For 8 crystals that contain beryllium, the band gap and effective hole mass were calculated with PBEsol in GPAW 26.7.0 and are given below. Geometries were taken from a prior relaxation with r2SCAN. The mean atomic mass is not a result of the calculations. It follows from the formula.

```
crystal        structure  band gap (eV)  mean atomic mass (u)  hole mass (mₑ)
Be3CoO4            I-42m            0.7                  18.7            4.95
ZnBe2F6             C222            5.9                  21.9            3.67
ZnBe2H6             C222            5.1                   9.9            0.98
Mg3Be3Cd2S8         Cmm2            2.7                  36.3            0.57
Mg3Zn2BeCd2S8       Cmm2            2.2                  43.4            0.54
BeAg2SnS4            I-4            0.9                  59.0            0.47
Zn2BeS3             P3m1            2.7                  39.3            0.42
ZnBeTe2             P3m1            1.9                  82.4            0.29
```

The effective hole mass ranges from 0.29 mₑ for ZnBeTe2 to 4.95 mₑ for Be3CoO4. Where the mean atomic mass is higher, the effective hole mass is usually smaller. Be3CoO4 and ZnBe2H6 do not follow this: Be3CoO4 has the higher mean atomic mass (18.7 u against 9.9 u), but its effective hole mass is larger (4.95 mₑ against 0.98 mₑ). Of the entries, 4 contain sulfur. Their mean effective hole mass is 0.50 mₑ, compared with 2.47 mₑ for the remainder.

Not all of these crystals are necessarily accessible in practice. Some have so far only been computed.